Crystals of space group P6_3/mmc: calculated formation energy and volume per atom

Using SIESTA with AM05, we obtained the formation energy and volume per atom of 9 crystals of space group P6_3/mmc, listed below.

| crystal | formation energy (eV/atom) | volume per atom (Å³) |
|---|---|---|
| InNi2 | 0.02 | 13.43 |
| NaBeAs | −0.33 | 18.37 |
| Sc2Al | −0.35 | 20.82 |
| ZrRu2 | −0.36 | 16.05 |
| Ba3LiN | −0.41 | 37.67 |
| VPbS2 | −0.80 | 19.74 |
| CaCuAs | −0.80 | 19.63 |
| TaPbS2 | −0.92 | 21.37 |
| NbPbS2 | −0.97 | 21.51 |

Among these crystals, Ba3LiN has the largest volume per atom (37.67 Å³) and InNi2 the smallest (13.43 Å³). Crystals with a larger volume per atom tend to have a lower formation energy. Sc2Al and CaCuAs go against this trend: Sc2Al has the larger volume per atom of the two (20.82 Å³ against 19.63 Å³), yet its formation energy is higher (−0.35 eV/atom against −0.80 eV/atom). Ba3LiN and TaPbS2 do not follow the tendency either, since Ba3LiN has the larger volume per atom (37.67 Å³ vs. 21.37 Å³) while its formation energy is higher than that of TaPbS2 (−0.41 eV/atom vs. −0.92 eV/atom). The series VPbS2 19.74 Å³, NbPbS2 21.51 Å³, TaPbS2 21.37 Å³ gives a volume per atom without a consistent direction.